The table below lists the elastic constant C33 and longitudinal speed of sound of 16 crystals that contain bismuth, calculated with SevenNet-0 in SevenNet 0.13.0.

```
crystal,C33 (GPa),longitudinal speed of sound (km/s)
Na6BiAs (P-6m2),33,2.9
VMnBi2 (P-3m1),83,3.0
NaBi (P4/mmm),34,2.2
Li2TaBiO6 (R3),177,4.9
GaInBi2O6 (R3),122,4.2
Sr2ScBiO6 (P4/mmm),237,5.6
NaBiTe2 (R-3m),41,2.7
GaBiO4 (P3_121),51,2.1
KHf2BiO6 (P4/mmm),324,5.7
Li2Pt4BiAsO8 (P4mm),81,3.3
NaFe4BiO8 (R3m),96,4.8
KBa4Bi3O (I4/mcm),32,2.6
InNi2AuBi (P3m1),109,3.2
ScAlBi2O6 (P-6m2),217,5.4
ScAlBi2O6 (R3),153,4.7
Na6BiP (P-6m2),37,3.1
```

In general, where the elastic constant C33 is higher, the longitudinal speed of sound is higher too, with some exceptions. It does not hold for GaBiO4 and Na6BiAs. Here the crystal with the higher elastic constant C33, GaBiO4 (51 GPa against 33 GPa), is also the one whose longitudinal speed of sound is lower (2.1 km/s against 2.9 km/s). GaInBi2O6 and NaFe4BiO8 are a further exception. GaInBi2O6 has the higher elastic constant C33 (122 GPa against 96 GPa), yet its longitudinal speed of sound is lower (4.2 km/s against 4.8 km/s).